For 6 crystals of four elements, the density, volume per atom and net spin moment per atom below were computed with PBEsol using Quantum ESPRESSO. Unlike the other columns, the mean atomic mass is fixed by the formula. Such calculations cannot tell whether each of these crystals can be made. Some exist only on paper.

| crystal | structure | density (g/cm³) | mean atomic mass (u) | volume per atom (Å³) | net moment per atom (μB) |
|---|---|---|---|---|---|
| Fe3Co6Si2Ge | P-3m1 | 8.28 | 54.16 | 10.86 | 1.4 |
| Cr3PtTe3Se | P3m1 | 8.33 | 101.60 | 20.25 | 1.2 |
| MnNiRhGe | F-43m | 9.45 | 72.29 | 12.70 | 1.0 |
| Mn6Fe3Si2Ge | P-3m1 | 8.04 | 52.16 | 10.77 | 0.5 |
| VAl4HgSe8 | F-43m | 5.33 | 70.80 | 22.07 | 0.2 |
| Sr2HfRuO6 | C2/m | 7.21 | 55.08 | 12.68 | 0.2 |

The mean atomic mass mostly rises with the volume per atom: a larger volume per atom tends to come with a higher mean atomic mass. The trend fails for VAl4HgSe8 against Cr3PtTe3Se. With the larger volume per atom (22.07 Å³ against 20.25 Å³), VAl4HgSe8 has the lower mean atomic mass (70.80 u against 101.60 u). Averaged over the 3 crystals that contain germanium, the volume per atom is 11.44 Å³, against 18.33 Å³ for the remainder.